## Crystals of four elements: density of states near the Fermi level, formation energy and density

The following table gathers 13 crystals of four elements, together with their density of states near the Fermi level, formation energy and density as calculated at the PBE level in CP2K.

| crystal | structure | DOS within 0.2 eV of the Fermi level (states/eV per atom) | formation energy (eV/atom) | density (g/cm³) |
|---|---|---|---|---|
| HfTiCO | P4/mmm | 0.40 | −1.710 | 9.6 |
| Cs2AlCuBr6 | P4/mmm | 0.12 | −1.264 | 4.3 |
| HfTi3Si3Ge | Pm | 0.31 | −0.730 | 6.2 |
| Ti3Ta2CuPt4 | P4mm | 0.99 | −0.644 | 14.3 |
| Y2GaSn2As | Amm2 | 0.42 | −0.608 | 6.3 |
| HfTiW2Si4 | Pm | 0.36 | −0.369 | 9.6 |
| VW2Si5Ge | I4mm | 0.28 | −0.260 | 8.5 |
| Cd3HgPd3Sn | Pm | 0.34 | −0.230 | 10.4 |
| Co3Ru3WMo | Pm | 0.75 | −0.033 | 12.1 |
| In2NiCu2Au | P-6m2 | 0.33 | 0.058 | 10.2 |
| NbSiGeC | P3m1 | 0.36 | 0.164 | 5.1 |
| Si2GeSnC2 | P3m1 | 0.13 | 0.414 | 4.7 |
| Si3Ge3PbC | R3m | 0.23 | 0.416 | 5.2 |

- Of all the crystals here, Si3Ge3PbC has the highest formation energy (0.416 eV/atom), while HfTiCO has the lowest (−1.710 eV/atom).
- Knowing the density of states near the Fermi level of a crystal here tells you little about its formation energy, since the two show no clear connection.
- If we split the table into the 3 crystals that contain hafnium and the remaining ones, the mean formation energy is −0.936 eV/atom for the first group and −0.199 eV/atom for the second.

The calculations cannot tell us whether each of these crystals can be made, and a few of them exist only on paper.